Crystals that contain selenium and their mean nearest-neighbour distance, band gap and density

For 10 crystals that contain selenium, the mean nearest-neighbour distance, band gap and density were calculated with PBEsol, using SIESTA. The results are given in the following table. Whether all of these crystals could be prepared was not shown by the calculations, and several existed only in theory.

```
crystal	structure	mean nearest-neighbour distance (Å)	band gap (eV)	density (g/cm³)
RbGaSeO	Pmm2	2.26	0.00	4.4
Zn6TeSeS4	P3m1	2.37	0.21	4.7
HgAl2Se4	I-4	2.46	1.59	5.2
MgZnCdSe3	P3m1	2.53	1.12	4.7
Ti2TaNbSe8	C2/m	2.54	0.00	6.4
Cd4TeSeS2	P-4m2	2.59	0.50	5.3
GaInSe3	R32	2.63	0.00	5.9
ZrHfSe4	I-4m2	2.64	0.00	6.4
Zn2Sn2Te3Se	Cm	2.77	0.00	6.4
Hg2SnTeSe2	Imm2	2.88	0.00	8.8
```

The highest density in the table was found for Hg2SnTeSe2 (8.8 g/cm³), the lowest for RbGaSeO (4.4 g/cm³). In most cases, a larger mean nearest-neighbour distance was accompanied by a higher density. This did not hold for GaInSe3 and Ti2TaNbSe8. The mean nearest-neighbour distance of GaInSe3, 2.63 Å, exceeded that of Ti2TaNbSe8, 2.54 Å, but the density of GaInSe3 was lower, at 5.9 g/cm³ against 6.4 g/cm³.